VASP was used with PBEsol for all entries. The table holds mean nearest-neighbour distance, minimum optical phonon frequency, maximum atomic spin moment and maximum zone-centre phonon frequency without LO shift. It covers 6 crystals that contain gallium.

```
crystal,structure,mean nearest-neighbour distance (Å),min. optical phonon at Γ (cm⁻¹),max. spin moment of an atom (μB),"max. phonon at Γ, no LO shift (cm⁻¹)"
GaCoCu2,Heusler,2.47,177,0.7,246
MnGaPt,half-Heusler,2.55,167,3.6,197
MnGaNiPt,F-43m,2.58,117,3.5,232
GaCo2Re,Heusler,2.51,167,1.3,230
GaFe3,Cu3Au type,2.54,193,2.3,300
La2MnGa6,Fm-3m,2.65,88,2.6,236
```

MnGaPt has the largest maximum atomic spin moment in the table, at 3.6 μB. GaCoCu2 has the smallest, at 0.7 μB. The maximum atomic spin moment and the mean nearest-neighbour distance tend to rise together. A larger maximum atomic spin moment usually comes with a larger mean nearest-neighbour distance. Some crystals may not follow. MnGaPt and La2MnGa6 break this trend. MnGaPt has the larger maximum atomic spin moment of the two, 3.6 μB against 2.6 μB. Yet its mean nearest-neighbour distance is smaller: 2.55 Å against 2.65 Å. Group the crystals by whether they contain manganese. The 3 that do average 3.2 μB in maximum atomic spin moment. The others average 1.4 μB.